### Crystals of space group R-3m, density, mean nearest-neighbour distance and formation energy

Values for density, mean nearest-neighbour distance and formation energy of 11 crystals of space group R-3m come from PBEsol calculations run in VASP.

```
crystal	density (g/cm³)	mean nearest-neighbour distance (Å)	formation energy (eV/atom)
Ru6GeSn	11.479	2.529	0.18
Cu3AgSe2	7.758	2.516	-0.01
FePt	15.405	2.659	-0.10
Co3Ge2Se2	7.987	2.345	-0.17
Zn4AgPd3	9.917	2.634	-0.33
Sr4CdHgGe2	5.830	3.332	-0.53
GaAlN2	5.849	2.055	-0.78
HfTaC2	13.819	2.245	-0.90
RbGdSe2	5.498	3.017	-1.75
Ti5CN4	5.417	2.106	-1.76
BaSrBr2F2	4.183	2.839	-2.88
```

The highest density belongs to FePt (15.405 g/cm³) and the lowest to BaSrBr2F2 (4.183 g/cm³). A higher density usually goes with a higher formation energy. Compare HfTaC2 and Cu3AgSe2: the density of HfTaC2 is higher (13.819 g/cm³ against 7.758 g/cm³), while its formation energy is lower (-0.90 eV/atom against -0.01 eV/atom).